# A table of net spin moments per atom for crystals that contain manganese

In this example, VASP and AM05 were used to calculate the net spin moments per atom for 16 crystals that contain manganese, and the results are collected in the table below. The structures used here were relaxed beforehand with a different method, PBEsol. Keep in mind that the mean atomic mass needs no calculation of this kind, since the formula already fixes it.

| crystal | structure | net moment per atom (μB) | mean atomic mass (u) |
|---|---|---|---|
| Hf2VMn4W | R-3m | 0.0 | 101.44 |
| TiMnCo4Pb2 | P4/nmm | 0.9 | 94.12 |
| MnFe2Ni6Pt3 | Pmm2 | 1.2 | 92.00 |
| Mn2FePt | F-43m | 1.9 | 90.20 |
| MnIn2AgSe4 | I-42m | 0.5 | 88.54 |
| Mn3Co2PtGe6 | Cmmm | 0.4 | 76.13 |
| ZrMn2 | P6_3/mmc | 0.3 | 67.03 |
| MnZn6 | Cmmm | 0.4 | 63.89 |
| MnFe2Co4Ni5 | Pmmm | 1.4 | 57.99 |
| MnFeNi2 | Pmmm | 0.0 | 57.04 |
| Mn6Fe3Si2Ge | P-3m1 | 0.5 | 52.16 |
| TiMnCo4Si2 | P4/nmm | 0.9 | 49.34 |
| Mn4Co4CO | P4/mmm | 1.6 | 48.35 |
| Mn9Cu3C2N | P-3m1 | 1.3 | 48.21 |
| Mn3PO7 | R3m | 1.1 | 27.98 |
| CsKMnH6 | F-43m | 0.3 | 25.89 |

Compare MnFe2Co4Ni5 and MnFeNi2: their mean atomic mass is nearly the same (57.99 u and 57.04 u), but their net spin moment per atom differs clearly (1.4 μB and 0.0 μB). It is worth checking whether mean atomic mass and net spin moment per atom are related. For these crystals, no clear link can be seen.